Results for crystals that contain caesium: band gaps

VASP was used with G0W0@PBEsol to calculate the band gaps of 6 crystals that contain caesium. The table gives the results. All structures had first been relaxed with LDA. Mean atomic mass depends only on the formula. It is not a result of the calculations.

| crystal | structure | band gap (eV) | mean atomic mass (u) |
|---|---|---|---|
| CsBa2PI2 | P-6m2 | 2.01 | 115.39 |
| CsPbBr3 | cubic perovskite | 2.21 | 115.96 |
| CsPbBrCl2 | P4/mmm | 2.40 | 98.18 |
| CsPbCl3 | cubic perovskite | 2.80 | 89.29 |
| Cs2ICl | R-3m | 6.36 | 107.04 |
| CsKH2F4 | I422 | 10.31 | 31.25 |

The mean atomic mass tends to fall as the band gap rises. It is mostly lower where the band gap is larger. CsPbBr3 and CsBa2PI2 break the tendency. With 2.21 eV, the band gap of CsPbBr3 is larger than the 2.01 eV of CsBa2PI2. Its mean atomic mass, 115.96 u, is higher than the 115.39 u of CsBa2PI2. CsKH2F4 has the largest band gap in the table, at 10.31 eV. CsBa2PI2 has the smallest, at 2.01 eV. The mean band gap is 2.47 eV for the 3 crystals that contain lead. It is 6.23 eV for the remaining ones.